For 13 crystals of the CsCl type, lattice parameters a as calculated with PBE+D3(BJ) using the unnamed code. Unlike the other columns, mean atomic mass follows directly from the formula.

```
crystal  a (Å)  mean atomic mass (u)
CoAl      2.82                 42.96
NaH       2.89                 12.00
CaO       2.90                 28.04
TiCo      2.94                 53.40
RhAl      2.97                 64.95
RuAl      2.97                 64.03
IrAl      2.99                109.60
KF        3.21                 29.05
PdIn      3.26                110.62
YCu       3.42                 76.23
TlCl      3.92                119.91
PbTe      3.93                167.40
TlI       4.19                165.64
```

TlI tops the table in lattice parameter a with 4.19 Å, and CoAl comes last with 2.82 Å. Mostly, a crystal with a larger lattice parameter a also has a higher mean atomic mass. An exception is KF: its lattice parameter a is larger than that of RhAl (3.21 Å against 2.97 Å), yet its mean atomic mass is lower (29.05 u against 64.95 u). A further exception: although the lattice parameter a of CaO (2.90 Å) is larger than that of CoAl (2.82 Å), the mean atomic mass of CaO (28.04 u) is lower than that of CoAl (42.96 u). For the 4 crystals that contain aluminium, the mean lattice parameter a is 2.94 Å, compared with 3.41 Å for the rest.